**Table of mean nearest-neighbour distance, band gap and density for crystals that contain carbon**

12 crystals that contain carbon listed. Their mean nearest-neighbour distance, band gap and density were calculated with PBEsol+D3(BJ), run in SIESTA 5.4.2. The mean atomic mass column comes from the formula, not from the calculations.

| crystal | structure | mean nearest-neighbour distance (Å) | mean atomic mass (u) | band gap (eV) | density (g/cm³) |
|---|---|---|---|---|---|
| H4C5 | P2_1/c | 1.153 | 7.1 | 2.72 | 1.35 |
| CO2 | P4_12_12 | 1.379 | 14.7 | 6.33 | 3.28 |
| MgCO3 | R-3c | 1.456 | 16.9 | 4.94 | 3.05 |
| ZnCdC2O6 | R-3 | 1.478 | 29.8 | 3.41 | 4.83 |
| NaCdCO3F | P-6m2 | 1.727 | 30.6 | 2.26 | 3.96 |
| Si3SnC4 | P-43m | 1.936 | 31.4 | 1.66 | 4.52 |
| KCdCO3F | P-6m2 | 1.760 | 32.9 | 2.07 | 4.02 |
| CdCO3 | R-3c | 1.496 | 34.5 | 2.89 | 5.07 |
| GeC | wurtzite | 1.974 | 42.3 | 2.33 | 5.91 |
| Mg3TeC | Pm-3m | 2.397 | 42.5 | 0.74 | 4.07 |
| SiSnC2 | P-4m2 | 1.980 | 42.7 | 1.01 | 5.52 |
| SnC | zinc blende | 2.183 | 65.4 | 1.03 | 6.78 |

Density and mean atomic mass tend to rise together here. There are exceptions. Not all pairs follow. For ZnCdC2O6, density is 4.83 g/cm³ and mean atomic mass is 29.8 u. For KCdCO3F, density is 4.02 g/cm³ and mean atomic mass is 32.9 u. So the higher density comes with the lower mean atomic mass here. Volume per atom: 13.6 Å³ for KCdCO3F, 10.2 Å³ for ZnCdC2O6. Density is mean atomic mass over volume per atom. So KCdCO3F is less dense than ZnCdC2O6, although its atoms are heavier. 3 crystals contain tin. Their mean density is 5.61 g/cm³. The others average 3.95 g/cm³.